The lattice parameter a and minimum optical phonon frequency of 6 crystals of the NiAs type were calculated with AM05 by means of VASP 6.6.1. The values are reported in the table below.

```
crystal   a (Å)  min. optical phonon at Γ (cm⁻¹)
NiS      3.4024                             98.2
MgS      3.6338                            171.8
TiGe     3.5238                            155.2
PtAs     3.8686                             47.1
TiSn     3.7752                            115.4
RhSn     3.8872                            146.8
```

The minimum optical phonon frequency and the lattice parameter a do not appear to be related in any clear way for the crystals listed here.